Computed band gap, mean nearest-neighbour distance, maximum zone-centre phonon frequency without LO shift and Fermi velocity of selected crystals that contain hafnium

We calculated the band gap, mean nearest-neighbour distance, maximum zone-centre phonon frequency without LO shift and Fermi velocity of 10 crystals that contain hafnium with LDA, using GPAW. The table shows the results.

```
crystal  structure  band gap (eV)  mean nearest-neighbour distance (Å)  max. phonon at Γ, no LO shift (cm⁻¹)  mean Fermi velocity (×10⁵ m/s)
ZrHfB2      P4/mmm          0.000                               2.3935                                   565                            6.60
HfW      CsCl type          0.000                               2.8297                                   161                            5.26
HfSi          Cmmm          0.000                               2.7031                                   321                            5.41
HfTe2    CdI2 type          0.000                               2.8337                                   187                            5.61
HfN      rock salt          0.000                               2.2336                                   520                           11.12
HfTaC2      P4/mmm          0.000                               2.2388                                   658                            7.87
HfGaNi2    Heusler          0.000                               2.5742                                   201                            3.68
ZrHfN2       P-6m2          0.000                               2.2415                                   670                            6.39
HfInAg2    Heusler          0.000                               2.8562                                   143                            7.17
HfTiGe2       Amm2          0.000                               2.6137                                   282                            3.90
```

The maximum zone-centre phonon frequency without LO shift of ZrHfN2, 670 cm⁻¹, is the highest value in the table, and that of HfInAg2, 143 cm⁻¹, is the lowest. As a tendency, the maximum zone-centre phonon frequency without LO shift decreases as the mean nearest-neighbour distance increases, so crystals with a larger mean nearest-neighbour distance mostly show a lower maximum zone-centre phonon frequency without LO shift. HfSi and HfGaNi2 break the pattern. The mean nearest-neighbour distance is 2.7031 Å for HfSi and 2.5742 Å for HfGaNi2, yet the maximum zone-centre phonon frequency without LO shift of HfSi, 321 cm⁻¹, is higher than the 201 cm⁻¹ of HfGaNi2. ZrHfN2 and HfN form another exception: ZrHfN2 has the larger mean nearest-neighbour distance (2.2415 Å against 2.2336 Å), but its maximum zone-centre phonon frequency without LO shift of 670 cm⁻¹ is higher than the 520 cm⁻¹ of HfN.